Table of minimum direct gap, volume per atom and density for crystals of space group Imm2

The table lists the minimum direct gap, volume per atom and density of 12 crystals of space group Imm2, calculated with PBEsol in VASP 6.6.1.

\begin{tabular}{lrrr}
\hline
crystal & minimum direct gap (eV) & volume per atom (Å³) & density (g/cm³) \\
\hline
ScAl2GaO6 & 2.647 & 9.344 & 4.7 \\
LaScAl2O6 & 3.699 & 10.210 & 5.4 \\
LaAl2BiO6 & 3.235 & 10.796 & 7.7 \\
Hf2SiSnO8 & 2.493 & 11.168 & 7.8 \\
RbLaPdO3 & 0.927 & 15.623 & 6.7 \\
MgZn2S3 & 2.426 & 20.316 & 3.4 \\
AlGa4AsP4 & 1.363 & 20.642 & 4.1 \\
Si4GeSn & 0.217 & 22.585 & 3.7 \\
ZnCdHgS3 & 0.597 & 23.033 & 5.7 \\
Sc2Al2GaSb5 & 0.703 & 31.169 & 4.4 \\
MgCd4Te3Se2 & 0.772 & 31.559 & 5.3 \\
Al2In3Sb5 & 0.266 & 32.360 & 5.2 \\
\hline
\end{tabular}

The volume per atom ranges from 9.344 Å³ for ScAl2GaO6 up to 32.360 Å³ for Al2In3Sb5. In general, where the minimum direct gap is larger, the volume per atom is smaller. MgCd4Te3Se2 and Si4GeSn go the other way. MgCd4Te3Se2 has the larger minimum direct gap, 0.772 eV against 0.217 eV, and still its volume per atom is larger, 31.559 Å³ against 22.585 Å³. The 5 crystals that contain oxygen have a mean volume per atom of 11.428 Å³, the others 25.952 Å³. The calculations say nothing about whether each of these crystals can be made. Some of them exist only on paper.